The table lists 18 aluminium vacancies with their defect formation energy and density of states near the Fermi level. I calculated all values with PBEsol in VASP.

| crystal | crystal structure | defect | defect formation energy (eV) | DOS within 0.4 eV of the Fermi level (states/eV per atom) |
|---|---|---|---|---|
| La3Al11 | Immm | Al vacancy (10-fold site), cell of 27 atoms | 0.631 | 0.37 |
| Sr3AlO | Pm-3m | Al vacancy, cell of 39 atoms | 0.720 | 0.59 |
| AlGaSbP | R3m | Al vacancy, −2.25% biaxial strain in the (0001) plane, cell of 27 atoms | 0.738 | 0.16 |
| LiAl | Fd-3m | Al vacancy, cell of 31 atoms | 0.861 | 0.19 |
| ZrAl3 | I4/mmm | Al vacancy (site 3 of 3), cell of 31 atoms | 1.252 | 0.30 |
| Zr2Al | I4/mcm | Al vacancy, −0.8% biaxial strain in the (001) plane, cell of 23 atoms | 1.327 | 1.07 |
| Al10Ni3Rh2 | P4/mmm | Al vacancy (next to 6 Al and 4 Ni), cell of 29 atoms | 1.498 | 0.41 |
| Ta2NbAl12W | Pmmm | Al vacancy (site 5 of 6), cell of 31 atoms | 1.577 | 0.24 |
| AlCu3 | Pmmm | Al vacancy, cell of 31 atoms | 1.694 | 0.30 |
| Ti3Al8Mo | Imm2 | Al vacancy (site 7 of 8), cell of 23 atoms | 1.733 | 0.57 |
| TiNbAl12W2 | I4/mmm | Al vacancy (next to 8 Al, 1 Nb, 1 Ti and 2 W), cell of 31 atoms | 1.881 | 0.32 |
| AlW2N | P6_3/mmc | Al vacancy, cell of 31 atoms | 1.881 | 0.54 |
| LuAl2 | cubic Laves | Al vacancy, cell of 23 atoms | 2.086 | 0.60 |
| Al4CoNiRh2 | P4/mmm | Al vacancy, cell of 31 atoms | 2.569 | 0.40 |
| Zr4Al2CN | P-3m1 | Al vacancy, cell of 31 atoms | 2.861 | 0.47 |
| AlMo3 | Pm-3n | Al vacancy, cell of 31 atoms | 2.897 | 0.46 |
| Al4CoCu2Ir | Cmm2 | Al vacancy (site 3 of 3), cell of 31 atoms | 2.913 | 0.27 |
| TiNb2AlC2 | P3m1 | Al vacancy (next to 6 Al, 3 Nb and 3 Ti), cell of 47 atoms | 3.452 | 0.44 |

There is no evident trend connecting the defect formation energy with the density of states near the Fermi level in these data. Of all entries, the Al vacancy in Zr2Al shows the highest density of states near the Fermi level, 1.07 states/eV per atom. At the other end is the Al vacancy in AlGaSbP, with 0.16 states/eV per atom. Mean density of states near the Fermi level: 0.61 states/eV per atom for the 3 crystals that contain zirconium, 0.39 states/eV per atom for all others.